Calculation setup: PET-OMat-S, code UPET. The table gives shear modulus, volume per atom, density and bulk modulus for 14 crystals of space group P-43m.

```
crystal      shear modulus (GPa)  volume per atom (Å³)  density (g/cm³)  bulk modulus (GPa)
Ga3BP4                      58.8                18.249             3.91               90.03
ZnBe3Se4                    43.7                18.864             4.49               68.35
Ga4SbP3                     40.8                23.000             4.45               63.68
Hf3SnC4                     39.5                16.225             8.98              136.72
GaIn3P4                     33.6                24.960             4.47               62.60
GaIn3As4                    26.9                28.139             5.27               50.92
In4Sb3P                     20.5                33.821             5.25               41.62
GaIn3Sb4                    18.4                34.864             5.37               36.77
Cu3AsSe4                    16.7                22.111             5.46               64.15
Na7LiSe4                    13.3                25.758             2.60               24.38
NaLi4Ag3Se4                 12.6                21.004             4.55               40.01
Y3ZnTlAs4                    6.0                32.988             4.68               36.62
NaAg3I4                      4.2                38.464             4.61               20.65
Na3AgI4                      2.1                43.270             3.28               13.23
```

As a rule, bulk modulus and shear modulus go up together here: a higher bulk modulus mostly comes with a higher shear modulus. Cu3AsSe4 and GaIn3As4 do not fit the tendency. The bulk modulus of Cu3AsSe4 is higher (64.15 GPa against 50.92 GPa), while its shear modulus is lower (16.7 GPa against 26.9 GPa). With bulk modulus at 63.68 GPa and 64.15 GPa, Ga4SbP3 and Cu3AsSe4 are almost equal there, yet their shear modulus differs: 40.8 GPa against 16.7 GPa.